# Computed change in volume per atom and distance to the site's neighbours across point defects in crystals that contain tin

The table below lists the change in volume per atom and distance to the site's neighbours of 8 point defects in crystals that contain tin, all calculated with PBEsol in VASP.

| crystal | crystal structure | defect | change in volume (%) | mean distance to neighbours (Å) |
|---|---|---|---|---|
| MgAg2SnS4 | I-4 | Ga-doped, cell of 32 atoms | -1.7 | 2.282 |
| SiSn | P-3m1 | 6.25% P | 0.3 | 2.622 |
| Si5Ge6Sn | P3m1 | Bi-doped, cell of 48 atoms | 2.0 | 2.699 |
| Si5Sn | Imm2 | 20% Al | 3.8 | 2.480 |
| Si2GeSnC2 | P3m1 | 25% As | -1.5 | 2.044 |
| AuSn | NiAs type | 6.25% Pd | -1.6 | 2.785 |
| Ba2TaSnO6 | P4/mmm | 12.5% K | -1.6 | 2.974 |
| SnC | zinc blende | 12.5% B | 1.7 | 2.202 |

Of all the entries, Si5Sn with 20% Al shows the largest change in volume per atom (3.8 %) and Ga-doped MgAg2SnS4 the smallest (-1.7 %). In this table the change in volume per atom and the distance to the site's neighbours show no clear relation to each other. Taking only the 4 crystals that contain silicon, the average change in volume per atom is 1.1 %, compared with -0.8 % for those that do not.